Films that contain nitrogen: surface energy and work function

Using Quantum ESPRESSO at the PBEsol level, we obtain the surface energy and work function for 11 films that contain nitrogen. The table below summarizes them.

```
crystal,crystal structure,film,surface energy (J/m²),work function (eV)
ZrHfTi2N4(100),I4/mmm,6.6 Å,1.5,2.50
Nb2CN(010),Pmmn,8.8 Å,1.6,3.39
Ti2CN(010),Pmmn,8.5 Å,1.6,3.55
ZrN(001),rock salt,4.6 Å,1.6,2.64
ZrMoN2(11-20),P-6m2,6.0 Å,1.9,3.69
WMoN2(11-20),P-6m2,8.5 Å,2.2,4.48
TaNbN2(10-10),P-3m1,5.0 Å,2.3,4.45
HfN(110),rock salt,4.8 Å,3.1,3.73
ZrRuN2(11-20),R-3m,8.2 Å,3.1,4.04
Ta2NbN3(010),Imm2,13.5 Å,3.4,4.55
WN2(11-20),P6_3/mmc,4.4 Å,3.6,3.98
```

WN2(11-20) shows the highest surface energy in the table (3.6 J/m²), while ZrHfTi2N4(100) shows the lowest (1.5 J/m²). The table shows a general tendency for the surface energy to rise as the work function rises. WMoN2(11-20) and WN2(11-20) depart from the trend. With a work function of 4.48 eV, WMoN2(11-20) exceeds WN2(11-20) (3.98 eV), yet the surface energy of WMoN2(11-20), 2.2 J/m², is lower than that of WN2(11-20), 3.6 J/m². Consider ZrMoN2(11-20) and HfN(110). Their work function nearly coincides at 3.69 eV and 3.73 eV, while the surface energy takes the distinct values 1.9 J/m² and 3.1 J/m².